For 14 antimony-doped crystals, we calculated the change in volume per atom and substitution energy with PBEsol, running the unnamed code. Here is what came out.

```
crystal     crystal structure                                                                 defect  change in volume (%)  substitution energy (eV)
CaAu2Ge2               I4/mmm                                             Sb-doped, cell of 25 atoms                   2.3                     0.196
BaRuO3               P6_3/mmc                                             Sb-doped, cell of 40 atoms                   2.0                    -0.475
GaCuHg2Se4              I-42m                                             Sb-doped, cell of 32 atoms                   1.9                     1.506
Hf2Ge                  I4/mcm                                             Sb-doped, cell of 24 atoms                   1.7                     0.863
Ni2Ge                P6_3/mmc                                             Sb-doped, cell of 36 atoms                   1.6                     0.862
Ta5Si3                 I4/mcm                                             Sb-doped, cell of 32 atoms                   1.6                     1.774
Si2Ge3Sn                   Cm                                             Sb-doped, cell of 36 atoms                   1.2                     0.794
Si2Ge3Sn5                 R3m                                             Sb-doped, cell of 30 atoms                   0.5                     0.261
Si2GeSn                 P-6m2                                             Sb-doped, cell of 32 atoms                   0.2                     0.428
Si5Ge6Sn                   C2                                             Sb-doped, cell of 48 atoms                   0.0                     0.586
Si5Sn2                    R3m                                             Sb-doped, cell of 42 atoms                  -0.2                     0.520
Al4Bi2O9                 Pbam                                             Sb-doped, cell of 30 atoms                  -0.5                    -0.196
HgTe                   P3_221  Sb-doped, +2.25% biaxial strain in the (0001) plane, cell of 24 atoms                  -0.9                     0.628
MgSnO2                 P2_1/m                                             Sb-doped, cell of 32 atoms                  -1.7                     1.347
```

The change in volume per atom ranges from -1.7 % for Sb-doped MgSnO2 up to 2.3 % for Sb-doped CaAu2Ge2. Put side by side, the substitution energy and change in volume per atom values show no clear pattern. Averaged over the 6 crystals that contain tin, the change in volume per atom is 0.0 %. The other crystals average 1.2 %.

The defect energies are for neutral defects, with atoms exchanged with the pure elements.